# Calculated formation energy and elastic constant C12 of crystals that contain nickel

Using PET-OMat-S as implemented in UPET, we obtain the formation energy and elastic constant C12 of 10 crystals that contain nickel, shown in the table.

| crystal | structure | formation energy (eV/atom) | C12 (GPa) |
|---|---|---|---|
| Al6Co2NiIr3 | P-3m1 | −0.7820 | 150 |
| TiNbAl2Ni4 | R-3m | −0.5320 | 130 |
| NiSi2 | fluorite | −0.3498 | 123 |
| NiPtGe | I-4m2 | −0.2973 | 156 |
| BaZrNi10 | P6/mmm | −0.0455 | 110 |
| CoNi2 | P-3m1 | −0.0034 | 130 |
| FeCoNi2 | P-3m1 | −0.0029 | 141 |
| Ni2Cu5 | R-3m | 0.0048 | 115 |
| MnFe2Ni | P4mm | 0.0238 | −39 |
| NiRuSi | half-Heusler | 0.0691 | 182 |

No consistent trend links the formation energy to the elastic constant C12 among the crystals listed. With 0.0691 eV/atom, NiRuSi tops the table in formation energy, and Al6Co2NiIr3 comes last with −0.7820 eV/atom.